**Calculated maximum shift of a host atom and gap between filled and empty levels for point defects in crystals that contain oxygen**

The table lists 7 point defects in crystals that contain oxygen with their maximum shift of a host atom and gap between filled and empty levels, calculated with PBEsol in Quantum ESPRESSO 7.5.

<table>
<tr><th>crystal</th><th>crystal structure</th><th>defect</th><th>max. shift of a host atom (Å)</th><th>gap between filled and empty levels (eV)</th></tr>
<tr><td>Li2NbSbO6</td><td>R-3</td><td>Nb-on-Sb antisite, cell of 40 atoms</td><td>0.0</td><td>2.8</td></tr>
<tr><td>SrMoSnO6</td><td>P312</td><td>Sr interstitial, cell of 28 atoms</td><td>0.3</td><td>1.0</td></tr>
<tr><td>BaTi2PbO6</td><td>P4mm</td><td>Ti vacancy, cell of 29 atoms</td><td>1.3</td><td>0.6</td></tr>
<tr><td>LaYTa2O8</td><td>P2</td><td>Ta interstitial, cell of 25 atoms</td><td>0.3</td><td>0.1</td></tr>
<tr><td>ZnCdO2</td><td>P3m1</td><td>Cd-on-Zn antisite (site 2 of 2), cell of 32 atoms</td><td>0.2</td><td>0.0</td></tr>
<tr><td>AlGaIn2O6</td><td>P-6m2</td><td>In interstitial, cell of 31 atoms</td><td>1.6</td><td>0.0</td></tr>
<tr><td>MgZn4O5</td><td>Cm</td><td>Zn vacancy (site 3 of 4), cell of 29 atoms</td><td>0.2</td><td>0.0</td></tr>
</table>

Knowing the gap between filled and empty levels of a crystal in this table says little about its maximum shift of a host atom.